Please find below the bulk modulus, Debye temperature, mean nearest-neighbour distance and elastic constant C13 of 7 crystals that contain tellurium, which I calculated with PBEsol in VASP.

```
crystal	bulk modulus (GPa)	elastic Debye temperature (K)	mean nearest-neighbour distance (Å)	C13 (GPa)
Cs2HgSnTe4 (I-42m)	16.2	109	3.04	7.56
CdHg5Te6 (P31m)	41.4	138	2.82	27.31
SrCa2Te3 (P-3m1)	38.8	234	3.18	27.36
Mg2ZnCd2Te5 (R3m)	40.5	176	2.74	27.48
Ge2SnTe2Se (P3m1)	44.8	245	2.85	28.89
In4GeSb2Te (I-42m)	42.1	194	2.71	33.18
Cd4TeSe2S (P-42m)	51.4	182	2.61	45.38
```

- The mean nearest-neighbour distance and the elastic constant C13 tend to move in opposite directions: crystals with a larger mean nearest-neighbour distance mostly show a lower elastic constant C13.
- An exception can be seen in SrCa2Te3, whose mean nearest-neighbour distance (3.18 Å) is larger than that of Cs2HgSnTe4 (3.04 Å), while its elastic constant C13 (27.36 GPa) is higher than that of Cs2HgSnTe4 (7.56 GPa).
- The mean nearest-neighbour distance is largest for SrCa2Te3 and smallest for Cd4TeSe2S, at 3.18 Å and 2.61 Å.